Below are 18 crystals of two elements. The columns give their shear modulus and maximum zone-centre phonon frequency without LO shift. These values come from rev-vdW-DF2 calculations in Quantum ESPRESSO. The column for mean atomic mass needs no calculation. It follows directly from the formula.

```
crystal  structure  shear modulus (GPa)  mean atomic mass (u)  max. phonon at Γ, no LO shift (cm⁻¹)
BN           P-6m2                95.01                    12                                1348.0
BP        P6_3/mmc                48.14                    21                                 962.6
WSe2      P6_3/mmc                37.21                   114                                 300.1
ZrSe2    CdI2 type                23.60                    83                                 242.9
BeCl2         Ibam                 8.04                    27                                 680.1
GaN          P-6m2                43.59                    42                                 712.3
BSb          P-6m2                29.50                    66                                 702.7
CdO      rock salt                46.82                    64                                 249.9
BN        P6_3/mmc                92.71                    12                                1349.0
PbO         P4/nmm                11.54                   112                                 395.5
MoS2      P6_3/mmc                39.54                    53                                 461.7
BN        wurtzite               384.18                    12                                1116.1
ZrS2     CdI2 type                25.34                    52                                 318.7
AlN          P-6m2                49.41                    20                                 844.8
TiSe5         Cmcm                14.19                    74                                 335.1
PdO2     CdI2 type                47.01                    46                                 564.1
GeS           Pnma                23.90                    52                                 311.1
CdCl2         R-3m                10.17                    61                                 220.6
```

Crystals with a higher shear modulus mostly have a higher maximum zone-centre phonon frequency without LO shift as well. This is a tendency, not a strict rule. Compare CdO with BeCl2. The shear modulus is higher for CdO, at 46.82 GPa against 8.04 GPa. The maximum zone-centre phonon frequency without LO shift of CdO, 249.9 cm⁻¹, is nevertheless lower than that of BeCl2, 680.1 cm⁻¹. The mean shear modulus is 132.98 GPa for the 5 crystals that contain nitrogen. It is 28.08 GPa for the others. The shear modulus ranges from 8.04 GPa to 384.18 GPa. The low end is BeCl2. The high end is BN (wurtzite).